Results for point defects in crystals that contain germanium: density of states near the Fermi level, defect formation energy and maximum shift of a host atom

The table below lists the density of states near the Fermi level, defect formation energy and maximum shift of a host atom of 15 point defects in crystals that contain germanium, all of which I calculated with PBEsol in GPAW 26.7.0.

| crystal | crystal structure | defect | DOS within 0.4 eV of the Fermi level (states/eV per atom) | defect formation energy (eV) | max. shift of a host atom (Å) |
|---|---|---|---|---|---|
| Ge3Sn | P3m1 | Sn-on-Ge antisite (site 2 of 6), cell of 32 atoms | 0.2 | 0.187 | 0.130 |
| SiGe2Sn | P3m1 | Sn vacancy, cell of 35 atoms | 0.2 | 2.457 | 0.760 |
| ZnGeAs2 | R3m | As-on-Ge antisite, cell of 28 atoms | 0.2 | 0.741 | 0.100 |
| Si2GeC | P3m1 | Si-on-C antisite, +2% biaxial strain in the (0001) plane, cell of 36 atoms | 0.1 | −1.404 | 0.329 |
| Si2Ge3C | P3m1 | Si-on-C antisite, cell of 24 atoms | 0.1 | −2.517 | 0.312 |
| Ge | diamond | O interstitial, cell of 33 atoms | 0.0 | −1.281 | 0.431 |
| Ge3C | P3m1 | C vacancy, cell of 35 atoms | 0.2 | −1.003 | 1.505 |
| Si3Ge2Sn | P3m1 | Si-on-Sn antisite, cell of 24 atoms | 0.1 | −0.355 | 0.194 |
| Si4GeSn2C5 | Cm | Ge-on-Si antisite (site 1 of 4), cell of 24 atoms | 0.1 | 1.252 | 0.089 |
| Si5Ge2SnC4 | Cm | Si interstitial, cell of 25 atoms | 0.2 | 3.162 | 1.078 |
| Ge5C | I-4m2 | H interstitial, cell of 31 atoms | 0.2 | −0.533 | 0.564 |
| LiPd2Ge | Heusler | Pd vacancy, cell of 31 atoms | 0.4 | 0.792 | 0.313 |
| WSiGe | I4mm | W-on-Ge antisite, cell of 27 atoms | 0.3 | 2.874 | 0.060 |
| ZrGeSb | P4/nmm | Zr interstitial, cell of 25 atoms | 0.3 | 2.075 | 0.447 |
| Si3GeSn2 | P3m1 | Sn-on-Ge antisite, cell of 24 atoms | 0.1 | 0.497 | 0.154 |

As far as this table shows, the density of states near the Fermi level does not follow the maximum shift of a host atom in any obvious way. The Si-on-C antisite in Si2Ge3C and the Pd vacancy in LiPd2Ge have nearly the same maximum shift of a host atom (0.312 Å and 0.313 Å), but their densities of states near the Fermi level are clearly different, at 0.1 states/eV per atom and 0.4 states/eV per atom. The defects are neutral, and their energies are for atoms exchanged with the pure elements.